# Elastic constant C11, transverse speed of sound and longitudinal speed of sound across crystals that contain indium

The table below lists 11 crystals that contain indium with their elastic constant C11, transverse speed of sound and longitudinal speed of sound, all calculated with PET-MAD-S 1.6 in UPET 0.3.1.

| crystal | structure | C11 (GPa) | transverse speed of sound (km/s) | longitudinal speed of sound (km/s) |
|---|---|---|---|---|
| AlGa3In2N6 | P31m | 302.3 | 3.85 | 6.94 |
| InAs | wurtzite | 94.3 | 2.20 | 4.08 |
| LaScInN3 | I4mm | 274.0 | 3.24 | 5.90 |
| InAlN2 | P4/mmm | 454.8 | 4.67 | 7.92 |
| YScInN3 | P3m1 | 337.4 | 4.11 | 7.08 |
| Al5In3Sb8 | P3m1 | 84.9 | 2.26 | 4.11 |
| ScAl2InN4 | P3m1 | 278.5 | 4.14 | 7.86 |
| In7Sb2As4P | R3m | 87.7 | 2.08 | 3.91 |
| Al3In3Sb4As2 | P3m1 | 87.6 | 2.24 | 4.11 |
| Sc3InN4 | I4/mmm | 351.0 | 5.04 | 8.29 |
| LuIn2Si | P4/mmm | 116.2 | 1.91 | 3.59 |

There is a general tendency for the elastic constant C11 to be higher in crystals whose longitudinal speed of sound is higher. An exception appears with Al5In3Sb8 and LuIn2Si. The elastic constant C11 of Al5In3Sb8 is lower (84.9 GPa, against 116.2 GPa for LuIn2Si), even though Al5In3Sb8 has the higher longitudinal speed of sound (4.11 km/s, against 3.59 km/s).